**Calculated band gap and electron affinity for films that contain phosphorus**

For 15 films that contain phosphorus, the band gap and electron affinity were calculated with r2SCAN using VASP. The values are given below.

```json
[
  {"crystal": "HgP4(010)", "crystal structure": "P2_1/c", "film": "13.0 Å", "band gap (eV)": 0.67, "electron affinity (eV)": 4.40},
  {"crystal": "AlInP2(100)", "crystal structure": "P-4m2", "film": "6.0 Å", "band gap (eV)": 0.75, "electron affinity (eV)": 4.79},
  {"crystal": "OsP2(010)", "crystal structure": "Pnnm", "film": "14.7 Å", "band gap (eV)": 0.76, "electron affinity (eV)": 4.84},
  {"crystal": "In2AsP(001)", "crystal structure": "P2_13", "film": "11.1 Å", "band gap (eV)": 0.80, "electron affinity (eV)": 4.35},
  {"crystal": "InBP2(11-20)", "crystal structure": "P3m1", "film": "7.2 Å", "band gap (eV)": 0.87, "electron affinity (eV)": 4.15},
  {"crystal": "BP(10-10)", "crystal structure": "wurtzite", "film": "8.3 Å", "band gap (eV)": 0.91, "electron affinity (eV)": 4.39},
  {"crystal": "GaInP2(11-20)", "crystal structure": "R3m", "film": "10.0 Å", "band gap (eV)": 1.33, "electron affinity (eV)": 4.13},
  {"crystal": "InP(11-20)", "crystal structure": "wurtzite", "film": "6.2 Å", "band gap (eV)": 1.56, "electron affinity (eV)": 4.13},
  {"crystal": "AlGa3InP5(11-20)", "crystal structure": "R3m", "film": "7.8 Å", "band gap (eV)": 1.60, "electron affinity (eV)": 4.05},
  {"crystal": "MgGeP2(010)", "crystal structure": "Pna2_1", "film": "8.2 Å", "band gap (eV)": 1.66, "electron affinity (eV)": 4.05},
  {"crystal": "AlGaInP3(010)", "crystal structure": "Cm", "film": "7.9 Å", "band gap (eV)": 1.70, "electron affinity (eV)": 4.01},
  {"crystal": "Al2InP3(11-20)", "crystal structure": "P3m1", "film": "8.0 Å", "band gap (eV)": 1.76, "electron affinity (eV)": 4.07},
  {"crystal": "Ga2In3As3P2(11-20)", "crystal structure": "R3m", "film": "4.1 Å", "band gap (eV)": 1.97, "electron affinity (eV)": 3.55},
  {"crystal": "Al2InPN2(11-20)", "crystal structure": "P3m1", "film": "3.5 Å", "band gap (eV)": 2.34, "electron affinity (eV)": 3.56},
  {"crystal": "Ga2PN(11-20)", "crystal structure": "P3m1", "film": "3.5 Å", "band gap (eV)": 2.62, "electron affinity (eV)": 3.07}
]
```

- Where a crystal has a larger band gap than another, its electron affinity is in most cases smaller.
- Exceptions exist, such as OsP2(010) compared with HgP4(010). The band gap of OsP2(010) (0.76 eV) is larger than that of HgP4(010) (0.67 eV), but its electron affinity (4.84 eV) is larger than 4.40 eV.
- The mean electron affinity is 3.76 eV for the 5 crystals that contain gallium and 4.27 eV for all others in the table.
- Of all entries, OsP2(010) has the largest electron affinity, at 4.84 eV, while Ga2PN(11-20) has the smallest electron affinity, at 3.07 eV.